We calculated the distance to the site's neighbours and change in volume per atom of 7 platinum-doped crystals. The method was r2SCAN+rVV10. The calculations ran in VASP.

```
crystal  crystal structure                      defect  mean distance to neighbours (Å)  change in volume (%)
Au                     hcp  Pt-doped, cell of 36 atoms                           2.8875                −0.431
IrTe6I3               R-3c  Pt-doped, cell of 40 atoms                           2.7250                −0.006
MgNi             CsCl type  Pt-doped, cell of 32 atoms                           2.6404                 0.935
WSe2              P6_3/mmc  Pt-doped, cell of 24 atoms                           2.5568                 2.118
HgSe                P3_221  Pt-doped, cell of 24 atoms                           2.4687                −3.273
CrCl3                  R-3  Pt-doped, cell of 32 atoms                           2.4142                 0.440
SnS2                P6_3mc  Pt-doped, cell of 24 atoms                           2.4061                −2.090
```

For these crystals, knowing the distance to the site's neighbours does not help to guess the change in volume per atom. No crystal in the table has a change in volume per atom above that of Pt-doped WSe2, which is 2.118 %. No crystal has one below that of Pt-doped HgSe, which is −3.273 %.